**Films with (001) faces: surface energy and maximum atomic spin moment**

The table below lists the surface energy and maximum atomic spin moment of 21 films with (001) faces, which we calculate with PBE in Quantum ESPRESSO.

| crystal | crystal structure | film | surface energy (J/m²) | max. spin moment of an atom (μB) |
|---|---|---|---|---|
| CoAs(001) | Pnma | 11.7 Å | 1.1 | 0.00 |
| Nb2MnSi6(001) | C222 | 13.1 Å | 1.9 | 0.83 |
| Ba2RuO4(001) | I4/mmm | 13.6 Å | 0.4 | 0.91 |
| TiVSi4(001) | P2/c | 6.1 Å | 2.3 | 0.99 |
| Fe2MoB4(001) | Immm | 18.9 Å | 2.4 | 1.70 |
| CrMoSiGe(001) | P2_1 | 4.8 Å | 1.6 | 1.78 |
| CoPd(001) | Fd-3m | 5.6 Å | 1.7 | 2.06 |
| FeGe(001) | P2_13 | 7.0 Å | 1.2 | 2.06 |
| Fe2N(001) | Pbcn | 4.7 Å | 1.3 | 2.10 |
| Fe2SiGe(001) | P2_1 | 13.8 Å | 1.8 | 2.14 |
| Mn2Ru3(001) | Immm | 19.9 Å | 2.7 | 2.18 |
| FeB(001) | Pnma | 4.0 Å | 2.7 | 2.27 |
| Cr3Se4(001) | C2/m | 5.7 Å | 0.9 | 2.29 |
| KFeSe2(001) | C2/c | 10.4 Å | 0.4 | 2.33 |
| MnS2(001) | Pa-3 | 11.0 Å | 0.7 | 2.85 |
| Fe2Ni(001) | I4/mmm | 11.1 Å | 2.5 | 2.85 |
| Fe4Ni(001) | I4/mmm | 21.3 Å | 2.5 | 2.88 |
| Fe2Co2Ni(001) | C2/m | 5.5 Å | 2.6 | 2.89 |
| VMnO4(001) | P2_1/c | 9.8 Å | 0.8 | 3.08 |
| Fe2NiO3(001) | I4/mmm | 13.0 Å | 0.1 | 3.43 |
| CrTe(001) | rock salt | 11.4 Å | 0.3 | 3.80 |

Sorting by surface energy does not bring the maximum atomic spin moment values into any clear order. Averaging the maximum atomic spin moment gives 3.01 μB over the 4 crystals that contain nickel and 1.96 μB over the others.